Below are substitution energy, distance to the site's neighbours and change in volume per atom of 8 arsenic-doped crystals that contain selenium. All values come from MACE-MPA-0+D3(BJ) calculations run in MACE.

```
crystal     crystal structure                                                                defect  substitution energy (eV)  mean distance to neighbours (Å)  change in volume (%)
BiSbTe2Se                 R3m                                            As-doped, cell of 35 atoms                       1.0                             2.98                -0.705
Bi3SbTe5Se                R3m                                            As-doped, cell of 40 atoms                       1.0                             2.86                -0.711
Sb2Se3                   Pnma                                            As-doped, cell of 40 atoms                       0.9                             2.72                -0.327
InSe                 P6_3/mmc                                            As-doped, cell of 32 atoms                       1.4                             2.61                 0.433
GaInTeSe                  R3m  As-doped, −2.4% biaxial strain in the (0001) plane, cell of 28 atoms                       1.2                             2.60                -0.897
WSe2                 P6_3/mmc  As-doped, +4.5% biaxial strain in the (0001) plane, cell of 24 atoms                       1.0                             2.54                -0.543
ZnCdSeS                  P3m1                                            As-doped, cell of 32 atoms                       2.0                             2.50                 1.244
Mg2GaCuSe4              I-42m                                            As-doped, cell of 40 atoms                       1.6                             2.44                 0.174
```

Of all entries, As-doped ZnCdSeS has the highest substitution energy at 2.0 eV, while As-doped Sb2Se3 has the lowest at 0.9 eV. As a rule, though not without exceptions, a crystal with a larger distance to the site's neighbours has a lower substitution energy. The comparison between As-doped BiSbTe2Se and As-doped Sb2Se3 breaks the pattern. The distance to the site's neighbours is 2.98 Å for As-doped BiSbTe2Se and 2.72 Å for As-doped Sb2Se3, but the substitution energy of As-doped BiSbTe2Se, 1.0 eV, is higher than the 0.9 eV found for As-doped Sb2Se3. Crystals that contain antimony, 3 in all, show a mean substitution energy of 1.0 eV. For the others the mean is 1.4 eV.

All defects are taken as neutral. Energies refer to exchange of atoms with the pure elements.